**Calculated in-plane Young's modulus and mean nearest-neighbour distance for sheets that contain bromine**

We have now calculated the in-plane Young's modulus and mean nearest-neighbour distance for 13 sheets that contain bromine, using SevenNet-0 in SevenNet, and the results are collected in the table.

| crystal | in-plane Young's modulus (N/m) | mean nearest-neighbour distance (Å) |
|---|---|---|
| InBr | 12 | 3.10 |
| PbBr2 | 11 | 3.08 |
| CaBr2 | 17 | 2.93 |
| CdBr2 | 18 | 2.83 |
| MgBr2 | 22 | 2.65 |
| BiBrO | 72 | 2.64 |
| SbBrO | 38 | 2.49 |
| Hf2IBrN2 | 103 | 2.42 |
| Hf2BrN2Cl | 96 | 2.36 |
| Hf2BrN2F | 84 | 2.29 |
| VBrO | 85 | 2.20 |
| CrBrO | 90 | 2.19 |
| LiBrO4 | 18 | 1.72 |

On the whole, the in-plane Young's modulus goes down as the mean nearest-neighbour distance goes up, although some crystals may not fit the trend. The trend does not hold for Hf2IBrN2 compared with LiBrO4. With 2.42 Å against 1.72 Å, Hf2IBrN2 has the larger mean nearest-neighbour distance, but its in-plane Young's modulus of 103 N/m is higher than that of LiBrO4, which is 18 N/m.